Calculated Poisson's ratio and refractive index (method PBEsol, code unnamed) are tabulated for 9 crystals that contain magnesium.

```
crystal	structure	Poisson's ratio	long-wavelength refractive index
MgGa2Te4	I-4	0.2705	3.046
Ca3MgSe4	Imm2	0.3738	2.181
MgZnCd2S4	Pm	0.3567	2.360
MgZn3SiSnO8	R3m	0.3563	2.081
SrMgTi2O6	Fm-3m	0.2631	2.523
MgZn3Se4	P3m1	0.3275	2.580
MgZn3C4N8	R-3m	0.3797	2.145
CaMgAlAgS4	I-4	0.4038	2.225
MgBe4CdTe6	P3	0.2884	2.723
```

CaMgAlAgS4 has the highest Poisson's ratio in the table (0.4038), and SrMgTi2O6 has the lowest Poisson's ratio (0.2631). Across the table, the refractive index largely falls as the Poisson's ratio rises. Compare CaMgAlAgS4 and MgZn3SiSnO8: Poisson's ratio 0.4038 and 0.3563, refractive index 2.225 and 2.081. Despite the higher Poisson's ratio, CaMgAlAgS4 has the higher refractive index.